We calculated the minimum direct gap and effective electron mass of 8 crystals that contain oxygen with BLYP in Quantum ESPRESSO. The table reports the results. Before these calculations, the structures were relaxed with PBE. Unlike the other columns, the mean atomic mass requires no calculation beyond the formula.

| crystal | structure | mean atomic mass (u) | minimum direct gap (eV) | electron mass (mₑ) |
|---|---|---|---|---|
| GeSnO4 | F-43m | 42.56 | 1.79 | 0.3 |
| Ga2O3 | C2/m | 37.49 | 2.10 | 0.2 |
| YAlO3 | cubic perovskite | 32.78 | 3.57 | 0.5 |
| SiGeO4 | F-43m | 27.45 | 4.12 | 0.5 |
| Lu2SiGeO7 | Pm | 51.15 | 4.13 | 0.5 |
| ZrO2 | P4_2/nmc | 41.07 | 4.16 | 0.8 |
| LuYSi2O7 | C2/m | 39.28 | 4.96 | 0.5 |
| YAlSi2O7 | C2/m | 25.82 | 5.00 | 0.5 |

Crystals with a larger minimum direct gap tend to have a larger effective electron mass as well. YAlSi2O7 and ZrO2 form an exception. The minimum direct gap of YAlSi2O7 (5.00 eV) is larger than that of ZrO2 (4.16 eV). Even so, the effective electron mass of YAlSi2O7 (0.5 mₑ) is smaller than that of ZrO2 (0.8 mₑ). With a minimum direct gap of 4.13 eV, Lu2SiGeO7 is close to ZrO2 at 4.16 eV. Its effective electron mass of 0.5 mₑ, however, lies well apart from the 0.8 mₑ of ZrO2.